### Computed band gap and effective electron mass of crystals of four elements

This table collects calculated band gap and effective electron mass for 12 crystals of four elements. The method throughout is mBJ, and the program is VASP 6.6.1. The crystal structures were relaxed beforehand with HSE06, a different method from the one used for the values here. The mean atomic mass is given from the formula of each crystal. No calculation of the structure enters it.

```
crystal            band gap (eV)  mean atomic mass (u)  electron mass (mₑ)
Mg3ZnC4N8 (R-3m)             4.1                    19                 0.7
Li8ZrSnO8 (Amm2)             5.2                    22                 0.9
MgZn3C4N8 (R-3m)             3.6                    24                 0.7
YAl2Cu3O6 (C2/m)             2.1                    36                 0.7
Zr2TiSnO8 (C222)             4.1                    40                 3.8
BaSrTi2O6 (R3m)              3.3                    42                 1.5
YSc2InN4 (P4mm)              1.4                    44                 0.4
InGaZnO4 (R3m)               2.9                    45                 0.3
GaInCu2S4 (I-42m)            0.9                    55                 0.2
Al2CuAuS4 (I-4)              1.9                    55                 0.3
Al4Sb2AsP (Cm)               1.5                    57                 0.4
LaLu3Y2O9 (Cm)               4.9                    66                 2.1
```

Broadly, the band gap follows the effective electron mass: a larger effective electron mass mostly goes with a larger band gap. Compare Zr2TiSnO8 with Li8ZrSnO8: the effective electron mass of Zr2TiSnO8 is larger (3.8 mₑ against 0.9 mₑ), while its band gap is smaller (4.1 eV against 5.2 eV). This runs against the tendency. A mean effective electron mass of 1.6 mₑ is found for the 6 crystals that contain oxygen, against 0.5 mₑ for all other crystals in the table.

Whether all of these crystals can be prepared is not something these calculations can answer. Some are known only from calculations.